## Minimum direct gaps of crystals of four elements

The minimum direct gaps shown here for 17 crystals of four elements were obtained by calculation, with WC as the method and FLEUR MaX-R8.1 as the program. The crystal structures were relaxed beforehand with LDA. The mean atomic mass in the table is taken from the formula rather than from the calculations.

| crystal | mean atomic mass (u) | minimum direct gap (eV) |
|---|---|---|
| CsBa2PBr2 (P-6m2) | 100 | 1.37 |
| ScAlInN3 (C2/m) | 38 | 2.62 |
| AlGa2InS6 (R3) | 47 | 1.29 |
| ScAlInN3 (P3m1) | 38 | 2.21 |
| SrCaZr2O6 (Imm2) | 41 | 3.75 |
| YScInN3 (C2/m) | 48 | 0.99 |
| CsBa2PI2 (P-6m2) | 115 | 1.35 |
| Ga3SbAsP (Imm2) | 73 | 0.36 |
| ScCdS2Cl (P2/m) | 51 | 1.05 |
| ScGaIn2O6 (R3) | 44 | 2.72 |
| CsPbBr2F (P4/mmm) | 104 | 1.52 |
| CsPbIBr2 (P4/mmm) | 125 | 1.03 |
| Pb4Te2SeS (C2/m) | 149 | 0.35 |
| AlCdS2Cl (P2/m) | 48 | 1.65 |
| Ba2ZrTiO6 (Fm-3m) | 51 | 2.44 |
| Li2MoSnO6 (R-3) | 32 | 2.79 |
| Ba2TaSbO6 (Fm-3m) | 67 | 1.62 |

No crystal in the table exceeds SrCaZr2O6 in minimum direct gap, which reaches 3.75 eV there, and none falls below Pb4Te2SeS, at 0.35 eV. The mean atomic mass and the minimum direct gap tend to run against each other. Where the mean atomic mass is higher, the minimum direct gap is mostly smaller.

The tendency does not always hold. For CsPbBr2F the mean atomic mass is 104 u, for YScInN3 it is 48 u. The minimum direct gap of CsPbBr2F is 1.52 eV, which is larger than the 0.99 eV of YScInN3. Ba2TaSbO6 and AlGa2InS6 also fail to follow the pattern. The values 67 u and 47 u give Ba2TaSbO6 the higher mean atomic mass, but Ba2TaSbO6 reaches a minimum direct gap of 1.62 eV, which is larger than the 1.29 eV of AlGa2InS6. The 5 crystals that contain oxygen have a mean minimum direct gap of 2.66 eV, the others one of 1.32 eV.